### Results for sheets that contain selenium: mean nearest-neighbour distance, layer spacing and effective electron mass

Listed below are 13 sheets that contain selenium with their mean nearest-neighbour distance, layer spacing and effective electron mass. All values were computed with rev-vdW-DF2 using VASP 6.6.1.

```
crystal	form	mean nearest-neighbour distance (Å)	layer spacing (Å)	electron mass (mₑ)
BiSbTeSe2	2 layers	2.9226	9.75	0.1
WMoSe3S	2 layers	2.4762	6.47	0.8
Mo4Se7S	2 layers	2.4935	6.48	2.5
In4TeSeS2	2 layers	2.6052	8.52	0.2
Ge2SeS	4 layers	2.4881	5.39	1.8
WMoTe3Se	2 layers	2.6391	6.91	1.1
CdPSe3	2 layers	2.3400	6.68	0.1
MoTeSe	3 layers	2.6098	6.79	0.6
Ga2SeS	4 layers	2.4167	7.91	0.2
GaInSe2	3 layers	2.5817	8.22	0.1
HfSe2	2 layers	2.6742	6.17	0.3
InSe	3 layers	2.6723	8.35	0.1
Sb4Te4SeS	2 layers	2.9133	9.92	0.1
```

With almost equal layer spacings, 6.47 Å for WMoSe3S and 6.48 Å for Mo4Se7S, the two crystals still differ markedly in effective electron mass: 0.8 mₑ against 2.5 mₑ. Crystals with a larger layer spacing tend to have a smaller effective electron mass. In4TeSeS2 and CdPSe3 depart from this. In4TeSeS2 has the larger layer spacing (8.52 Å against 6.68 Å), yet its effective electron mass is larger (0.2 mₑ against 0.1 mₑ). A further exception is WMoTe3Se, which has a larger layer spacing than HfSe2 (6.91 Å against 6.17 Å), yet its effective electron mass is larger: 1.1 mₑ against 0.3 mₑ. For the 4 entries that contain molybdenum, the mean effective electron mass comes to 1.2 mₑ. For the rest it is 0.3 mₑ.